**Crystals that contain cadmium: calculated Debye temperature and elastic constant C13**

The table below lists the Debye temperature and elastic constant C13 of 14 crystals that contain cadmium. All values were calculated with PBEsol in VASP 6.6.1.

```
crystal             elastic Debye temperature (K)  C13 (GPa)
HgCdTe2 (R3m)                               147.5         28
ZnCd5Te4Se2 (P3m1)                          172.8         31
KCdSb (P4/nmm)                              173.3         14
MgZnCdTe3 (P3m1)                            181.5         28
ZnCd2Te2Se (I-4m2)                          186.0         41
AlCd2AgSe4 (I-42m)                          199.5         50
MgCdSe2 (P3m1)                              200.2         36
InCd2CuSe4 (I-42m)                          202.6         50
Zn2Cd2TeSe3 (P3m1)                          206.0         36
SrCd2As2 (P-3m1)                            250.5         29
In2CdSiAs4 (I-42m)                          261.1         49
MgCdO2 (I-42d)                              342.8        103
Mg2ZnCdS4 (R-3m)                            409.3         53
CdGeO3 (R-3)                                424.2        100
```

In most cases, a higher Debye temperature goes together with a higher elastic constant C13. A comparison of SrCd2As2 with ZnCd2Te2Se runs against this tendency: SrCd2As2 has a higher Debye temperature (250.5 K against 186.0 K), and yet its elastic constant C13, 29 GPa, is lower than the 41 GPa of ZnCd2Te2Se.

The comparison of Zn2Cd2TeSe3 with AlCd2AgSe4 gives a further counterexample. The Debye temperature is higher for Zn2Cd2TeSe3 (206.0 K) than for AlCd2AgSe4 (199.5 K), while the elastic constant C13 is lower for Zn2Cd2TeSe3 (36 GPa) than for AlCd2AgSe4 (50 GPa). If the table is split into the 5 crystals that contain tellurium and the others, the mean Debye temperature is 178.8 K for the first group and 273.7 K for the second.